# Crystals of space group Pm and their density of states near the Fermi level and mean nearest-neighbour distance

We calculated the density of states near the Fermi level and mean nearest-neighbour distance of 8 crystals of space group Pm with PBE. The runs were done in VASP 6.6.1. The table shows the results.

| crystal | DOS within 0.2 eV of the Fermi level (states/eV per atom) | mean nearest-neighbour distance (Å) |
|---|---|---|
| TiCo2PtSi4 | 0.58 | 2.35 |
| ZrTi2MoSi4 | 0.57 | 2.51 |
| Ti3NiSi4 | 0.56 | 2.44 |
| Ti3NbSi4 | 0.49 | 2.49 |
| HfMoS5 | 0.41 | 2.37 |
| NiAg5Sn2 | 0.40 | 2.86 |
| CoNiPd2Ge4 | 0.33 | 2.41 |
| Si7C | 0.07 | 2.14 |

The density of states near the Fermi level ranges from 0.07 states/eV per atom for Si7C to 0.58 states/eV per atom for TiCo2PtSi4. No clear tendency connects the mean nearest-neighbour distance with the density of states near the Fermi level in these crystals.